Bulk modulus, density and band gap of crystals of two elements

For 9 crystals of two elements I computed the bulk modulus, density and band gap using rVV10 as implemented in the unnamed code. The values are collected below.

```
crystal  structure  bulk modulus (GPa)  density (g/cm³)  band gap (eV)
PbSe          C2/m                26.3            7.313            0.0
MoTe2    CdI2 type                39.9            7.311            0.0
YIn      CsCl type                58.0            6.301            0.0
WTe2          Pa-3                94.5            9.398            0.0
Te5Se           C2                27.5            5.828            0.2
ZrSe2    CdI2 type                35.5            5.296            0.2
SiS2      P4_2/nmc                37.4            2.403            1.6
AlN          P-6m2                90.6            2.645            1.9
CS2         rutile                 7.6            1.633            2.6
```

As a rule, a higher density goes with a smaller band gap in this table. An exception I find is AlN, whose density (2.645 g/cm³) is higher than that of SiS2 (2.403 g/cm³) while its band gap (1.9 eV) is larger than that of SiS2 (1.6 eV). The density ranges from 1.633 g/cm³ for CS2 to 9.398 g/cm³ for WTe2. For the 3 entries that contain tellurium, the mean density comes to 7.512 g/cm³, compared with 4.265 g/cm³ for all others.